Calculations with PBE in the unnamed plane-wave code gave the density and volume per atom listed here for 6 crystals of the NiAs type that contain carbon. The mean atomic mass is not a calculated result but follows from the formula.

| crystal | density (g/cm³) | volume per atom (Å³) | mean atomic mass (u) |
|---|---|---|---|
| AlC | 3.3 | 9.7 | 19.50 |
| SiC | 3.7 | 9.1 | 20.05 |
| TiC | 4.9 | 10.2 | 29.94 |
| ZrC | 6.6 | 13.0 | 51.62 |
| HfC | 12.6 | 12.6 | 95.25 |
| WC | 15.3 | 10.6 | 97.93 |

ZrC has the largest volume per atom, 13.0 Å³, while SiC has the smallest, 9.1 Å³. Crystals with a higher density mostly have a larger volume per atom as well. WC and ZrC go against this tendency. The density of WC is higher (15.3 g/cm³ against 6.6 g/cm³), yet its volume per atom is smaller: 10.6 Å³ against 13.0 Å³. Dividing the mean atomic mass (in u) by the volume per atom (in Å³) and multiplying by 1.6605 gives the density in g/cm³.